**Table of volume per atom, elastic constant C13 and longitudinal speed of sound for crystals of space group I4_1/amd**

Calculated values (PBEsol, the unnamed code) of the volume per atom, elastic constant C13 and longitudinal speed of sound for 13 crystals of space group I4_1/amd follow.

| crystal | volume per atom (Å³) | C13 (GPa) | longitudinal speed of sound (km/s) |
|---|---|---|---|
| La2BiTe | 33.96 | 11.79 | 3.57 |
| TiSiS4 | 18.83 | 57.48 | 7.16 |
| Au2Pb | 20.97 | 95.48 | 2.95 |
| PaYO4 | 12.61 | 114.01 | 6.24 |
| ThGeO4 | 14.25 | 118.13 | 5.78 |
| HfCdN2 | 12.53 | 136.03 | 5.40 |
| ZrGeO4 | 11.74 | 142.42 | 7.69 |
| TiO2 | 11.31 | 149.76 | 8.29 |
| TaGaO4 | 11.02 | 156.86 | 6.75 |
| MnB | 8.01 | 169.83 | 8.63 |
| TaB2 | 9.02 | 179.30 | 7.01 |
| Co3Ni2Pt | 11.28 | 196.47 | 5.74 |
| MoB | 10.16 | 197.30 | 8.44 |

The highest elastic constant C13 in the table belongs to MoB (197.30 GPa), the lowest to La2BiTe (11.79 GPa). On the whole, as volume per atom rises, elastic constant C13 falls, with some departures. An exception: Co3Ni2Pt, with volume per atom 11.28 Å³, has an elastic constant C13 of 196.47 GPa, while MnB, with volume per atom 8.01 Å³, has 169.83 GPa. So Co3Ni2Pt has the larger volume per atom, but its elastic constant C13 is higher. For the 3 crystals that contain boron, the mean elastic constant C13 is 182.14 GPa, against 117.84 GPa for the others.